Comparison of crystals with the rock-salt structure by band gap, effective hole mass and lattice parameter a

The table lists band gap, effective hole mass and lattice parameter a for 8 crystals with the rock-salt structure, calculated with LAK in VASP 6.6.1. The mean atomic mass is not a calculated result. It follows from the formula.

| crystal | band gap (eV) | mean atomic mass (u) | hole mass (mₑ) | a (Å) |
|---|---|---|---|---|
| MgO | 5.946 | 20.15 | 0.915 | 4.203 |
| MgS | 3.704 | 28.18 | 0.567 | 5.207 |
| CaS | 3.137 | 36.07 | 0.559 | 5.734 |
| MgSe | 2.599 | 51.64 | 0.442 | 5.496 |
| SrS | 3.150 | 59.84 | 0.605 | 6.076 |
| RbCl | 5.452 | 60.46 | 1.750 | 6.557 |
| CsF | 5.958 | 75.95 | 1.933 | 6.008 |
| CsI | 4.216 | 129.91 | 1.247 | 7.757 |

Of all entries, CsF has the largest effective hole mass, 1.933 mₑ, and MgSe the smallest, 0.442 mₑ. Crystals with a larger effective hole mass tend to have a larger band gap as well. Not every pair follows the rule. The effective hole mass of SrS is larger than that of MgS, 0.605 mₑ against 0.567 mₑ, yet its band gap, 3.150 eV, is smaller than that of MgS, 3.704 eV.